The table below gives the mean nearest-neighbour distance and surface energy of 12 films that contain carbon. All values were calculated with MACE-MPA-0 in MACE 0.3.16.

\begin{tabular}{lrrrr}
\hline
crystal & crystal structure & film & mean nearest-neighbour distance (Å) & surface energy (J/m²) \\
\hline
Cs2PtC2(11-20) & P-3m1 & 11.5 Å & 2.1732 & 0.3 \\
SiPbC2(11-20) & R3m & 5.1 Å & 1.8946 & 0.7 \\
SiC(11-20) & R-3m & 13.9 Å & 1.7208 & 1.9 \\
Hf3C2N(001) & I4/mmm & 20.6 Å & 2.2542 & 2.0 \\
TiCr2WC2(110) & P4mm & 6.4 Å & 1.9617 & 2.3 \\
Cr2GaC(10-10) & P6\_3/mmc & 9.8 Å & 2.0995 & 2.4 \\
ZrNbCN(11-20) & R3m & 6.4 Å & 2.1162 & 2.5 \\
ZrTaCN(11-20) & P3m1 & 6.3 Å & 2.1337 & 2.5 \\
Nb2AlC(10-10) & P6\_3/mmc & 13.4 Å & 2.3178 & 2.6 \\
ZrHfCN(11-20) & R3m & 8.2 Å & 2.1951 & 2.9 \\
Ti2CN(11-20) & R-3m & 8.9 Å & 2.0578 & 3.1 \\
TiC(110) & rock salt & 9.2 Å & 2.0805 & 3.4 \\
\hline
\end{tabular}

In this table, the mean nearest-neighbour distance and the surface energy show no clear relation. The mean nearest-neighbour distance ranges from 1.7208 Å for SiC(11-20) to 2.3178 Å for Nb2AlC(10-10).